This section treats 16 films with (0001) faces. The table gives their mean nearest-neighbour distance and surface energy, each computed with PBEsol in GPAW 26.7.0.

| crystal | crystal structure | film | mean nearest-neighbour distance (Å) | surface energy (J/m²) |
|---|---|---|---|---|
| Si3N4(0001) | P6_3/m | 7.3 Å | 1.6865 | 2.9 |
| Ti2O3(0001) | R-3c | 7.0 Å | 1.9136 | 1.8 |
| CrSi2(0001) | P6_222 | 6.3 Å | 2.4034 | 2.2 |
| Cu(0001) | hcp | 8.2 Å | 2.5192 | 1.6 |
| Rh3W(0001) | P6_3/mmc | 8.7 Å | 2.5825 | 2.8 |
| Cu3Sn(0001) | P6_3/mmc | 4.3 Å | 2.5896 | 1.1 |
| Ga4In2Au3(0001) | P-3m1 | 10.8 Å | 2.6591 | 0.7 |
| InMo3Te3(0001) | P6_3/m | 9.1 Å | 2.7437 | 0.9 |
| MoSn2(0001) | P6_222 | 7.4 Å | 2.7939 | 1.3 |
| Al(0001) | P6_3/mmc | 11.7 Å | 2.8367 | 1.0 |
| Ag(0001) | hcp | 4.7 Å | 2.8415 | 1.0 |
| Ti3In(0001) | P6_3/mmc | 7.1 Å | 2.8489 | 2.0 |
| LaAl3(0001) | P6_3/mmc | 9.2 Å | 2.8559 | 1.3 |
| Au(0001) | P6_3/mmc | 7.2 Å | 2.8884 | 1.0 |
| Bi(0001) | R-3m | 7.8 Å | 3.0659 | 0.3 |
| Na3Bi(0001) | P6_3/mmc | 19.3 Å | 3.1523 | 0.3 |

The mean nearest-neighbour distance spans a range from 1.6865 Å for Si3N4(0001) to 3.1523 Å for Na3Bi(0001). A larger mean nearest-neighbour distance tends to go with a lower surface energy in this table. LaAl3(0001) and Ga4In2Au3(0001) depart from the trend. With a mean nearest-neighbour distance of 2.8559 Å, LaAl3(0001) exceeds Ga4In2Au3(0001) (2.6591 Å), yet the surface energy of LaAl3(0001), 1.3 J/m², is higher than that of Ga4In2Au3(0001), 0.7 J/m². The mean nearest-neighbour distance hardly separates Rh3W(0001) from Cu3Sn(0001) (2.5825 Å against 2.5896 Å), but the surface energy does: 2.8 J/m² for Rh3W(0001), 1.1 J/m² for Cu3Sn(0001).